# Calculated values of band gap and formation energy for crystals of space group C2/m that contain selenium

For 7 crystals of space group C2/m that contain selenium, the following table gives the band gap and formation energy. These values come from calculations with HSE06, carried out in the unnamed plane-wave code. The mean atomic mass given in the table is not a result of the calculations but follows directly from the chemical formula.

```
crystal,band gap (eV),formation energy (eV/atom),mean atomic mass (u)
SnPb3Se4,0.46,-0.5517,132
Pb5SeS4,0.84,-0.5747,124
HfCu2Se3,1.39,-0.9073,90
Sc2Se3,1.57,-1.9018,65
Mg6TeSe5,2.17,-1.3135,56
La2SeNF,3.02,-2.5907,78
Ca5SeS4,3.23,-2.3012,41
```

SnPb3Se4 stands out with a formation energy of −0.5517 eV/atom, the highest in the table, while the formation energy of La2SeNF, at −2.5907 eV/atom, is the lowest. Crystals with a larger band gap tend to have a lower formation energy, although this is a tendency rather than a strict rule. Compare Mg6TeSe5 with Sc2Se3: Mg6TeSe5 has the larger band gap, 2.17 eV against 1.57 eV, while its formation energy of −1.3135 eV/atom is higher than the −1.9018 eV/atom of Sc2Se3.